In VASP, with HSE06, the ionisation energy, electron affinity and band gap were calculated for 8 films with (11-20) faces, and the table reports the results. Relaxation of the crystal structures had been done beforehand with r2SCAN.

| crystal | crystal structure | film | ionisation energy (eV) | electron affinity (eV) | band gap (eV) |
|---|---|---|---|---|---|
| Sr2Au2AsP(11-20) | P-6m2 | 4.4 Å | 3.92 | 2.61 | 1.3 |
| La2ZnNiO6(11-20) | R-3 | 5.5 Å | 7.20 | 5.63 | 1.6 |
| TiSiC2(11-20) | P3m1 | 6.5 Å | 4.56 | 2.95 | 1.6 |
| KBiS2(11-20) | R-3m | 10.4 Å | 4.76 | 2.96 | 1.8 |
| Al3Ga2Sb5(11-20) | R3m | 4.3 Å | 5.45 | 3.51 | 1.9 |
| GaInP2(11-20) | P3m1 | 10.0 Å | 5.70 | 3.59 | 2.1 |
| ZnHgSe2(11-20) | P3m1 | 6.2 Å | 6.27 | 3.92 | 2.4 |
| Zn4SeS3(11-20) | P3m1 | 5.7 Å | 6.77 | 3.01 | 3.8 |

Of all entries, La2ZnNiO6(11-20) shows the largest electron affinity and Sr2Au2AsP(11-20) the smallest, with 5.63 eV and 2.61 eV respectively. Taken over the whole table, a larger electron affinity is mostly found together with a higher ionisation energy.

Compare Zn4SeS3(11-20) and GaInP2(11-20). Although the ionisation energy of Zn4SeS3(11-20) is higher (6.77 eV against 5.70 eV), its electron affinity (3.01 eV) is smaller than the 3.59 eV of GaInP2(11-20). Of the entries, 3 contain zinc, and their mean electron affinity is 4.19 eV, compared with 3.12 eV for the remaining crystals.